**Density, formation energy and lattice parameter a of crystals of space group Pm-3 that contain tungsten**

For this table we took 7 crystals of space group Pm-3 that contain tungsten and ran PBE calculations in VASP to get their density, formation energy and lattice parameter a. Unlike the other columns, the mean atomic mass needed no calculation, since the formula fixed it.

```
crystal  density (g/cm³)  formation energy (eV/atom)  mean atomic mass (u)  a (Å)
AlW6Si              15.6                       -0.06                 144.8   4.97
CoIrW6              18.3                        0.07                 169.3   4.98
TiW7                16.9                        0.09                 166.8   5.08
W7Mo                17.5                        0.10                 172.9   5.08
TaW7                18.3                        0.10                 183.5   5.11
NbW7                17.2                        0.12                 172.5   5.11
Na7W                 2.5                        0.84                  43.1   6.15
```

The highest formation energy in the table belonged to Na7W (0.84 eV/atom), and the lowest formation energy belonged to AlW6Si (-0.06 eV/atom). There was a rough trend: a higher formation energy tended to come with a larger lattice parameter a. We kept in mind that PBE usually overestimates volumes slightly, so its densities run slightly low.